Summary of net spin moment per atom and density for crystals that contain platinum

The table below lists the net spin moment per atom and density of 12 crystals that contain platinum, as calculated with vdW-DF-C09 in SIESTA.

| crystal | net moment per atom (μB) | density (g/cm³) |
|---|---|---|
| FePt (R-3m) | 1.6 | 15.2 |
| FeCoNiPt (Pmm2) | 1.4 | 12.8 |
| CoPt (CsCl type) | 1.1 | 15.9 |
| CoPt (P4/mmm) | 1.1 | 16.2 |
| CoPt (R-3m) | 1.1 | 16.1 |
| Ni3Pt (Cu3Au type) | 0.6 | 13.1 |
| Ni2Pt (Immm) | 0.5 | 14.2 |
| NiPt (WC type) | 0.5 | 16.0 |
| NiPt (R-3m) | 0.5 | 16.1 |
| CoPtF6 (R-3) | 0.4 | 6.6 |
| NiPtF6 (R-3) | 0.2 | 6.7 |
| ZnNiPt2 (P4/mmm) | 0.1 | 15.9 |

The density ranges from 6.6 g/cm³ for CoPtF6 to 16.2 g/cm³ for CoPt (P4/mmm). No clear relation between net spin moment per atom and density is apparent in this table.